# The density of states near the Fermi level, density and lattice parameter a of crystals of space group P4/mmm that contain tungsten

Calculated values of the density of states near the Fermi level, density and lattice parameter a are given below for 8 crystals of space group P4/mmm that contain tungsten. They were obtained with WC, using SIESTA 5.4.2.

```
crystal   DOS within 0.2 eV of the Fermi level (states/eV per atom)  density (g/cm³)   a (Å)
HfCo2W                                                         0.98           14.404  2.8038
NiW                                                            0.90           15.485  2.6504
TaCo6W                                                         0.94           13.036  3.5781
Ta3Al5W2                                                       0.57           10.863  2.7749
HfFe2W                                                         0.78           13.867  3.0216
Ta3Ru5W2                                                       1.02           15.408  2.9207
ReWO6                                                          0.16            7.130  3.7855
Na2TiWO6                                                       0.07            5.368  3.8551
```

The density of states near the Fermi level and the density are broadly related in the same sense, a higher density of states near the Fermi level usually going with a higher density. The tendency does not hold for HfCo2W and NiW. Here HfCo2W has the higher density of states near the Fermi level (0.98 states/eV per atom, against 0.90 states/eV per atom for NiW), but its density, 14.404 g/cm³, is lower than the 15.485 g/cm³ found for NiW. At one end of the range lies NiW, with a density of 15.485 g/cm³, and at the other end lies Na2TiWO6, with a density of 5.368 g/cm³.